**Films with (001) faces: surface energy, mean nearest-neighbour distance and work function**

This entry covers 9 films with (001) faces. Their surface energy, mean nearest-neighbour distance and work function were calculated with PBE, using GPAW.

```
crystal      crystal structure    film  surface energy (J/m²)  mean nearest-neighbour distance (Å)  work function (eV)
TiSi2(001)                Fddd   8.6 Å                   1.91                                2.515                3.67
CoSi(001)                P2_13  13.3 Å                   1.90                                2.319                4.55
Pt(001)                    fcc   6.0 Å                   1.86                                2.759                5.65
V2WGe6(001)               C222  13.3 Å                   1.33                                2.544                4.36
AlCu(001)                 Pmmn  15.5 Å                   1.28                                2.567                4.19
PtGe(001)                 Pnma  12.3 Å                   1.10                                2.511                4.57
Al(001)                    fcc  16.1 Å                   0.94                                2.850                4.27
Au2Pd(001)              I4/mmm   5.9 Å                   0.92                                2.827                5.13
In(001)                 I4/mmm   9.1 Å                   0.39                                3.365                3.89
```

The mean nearest-neighbour distance is largest for In(001), with 3.365 Å. It is smallest for CoSi(001), with 2.319 Å. Sorting by mean nearest-neighbour distance roughly sorts by surface energy in the opposite direction. The match is not exact. Pt(001) has a larger mean nearest-neighbour distance than PtGe(001), at 2.759 Å against 2.511 Å. Yet its surface energy is higher, at 1.86 J/m² against 1.10 J/m².